Crystals that contain selenium: Fermi velocity and density

Listed here are 6 crystals that contain selenium with their Fermi velocity and density. All values were calculated with PBEsol in Quantum ESPRESSO.

| crystal | mean Fermi velocity (×10⁵ m/s) | density (g/cm³) |
|---|---|---|
| TiSe (WC type) | 2.2 | 6.39 |
| ZnHgSeO (P3m1) | 2.8 | 8.02 |
| CoSe (NiAs type) | 3.2 | 8.24 |
| CsGaSeO (Pmm2) | 3.4 | 4.98 |
| KGaSeO (Pmm2) | 4.0 | 3.85 |
| RbGaSeO (Pmm2) | 4.0 | 4.45 |

Crystals with a higher Fermi velocity mostly have a lower density. One case against the tendency: CoSe, with a higher Fermi velocity than TiSe (3.2 ×10⁵ m/s against 2.2 ×10⁵ m/s), has a density of 8.24 g/cm³, which is higher than the 6.39 g/cm³ of TiSe. A mean Fermi velocity of 3.8 ×10⁵ m/s holds for the 3 crystals that contain gallium, against 2.7 ×10⁵ m/s for all others.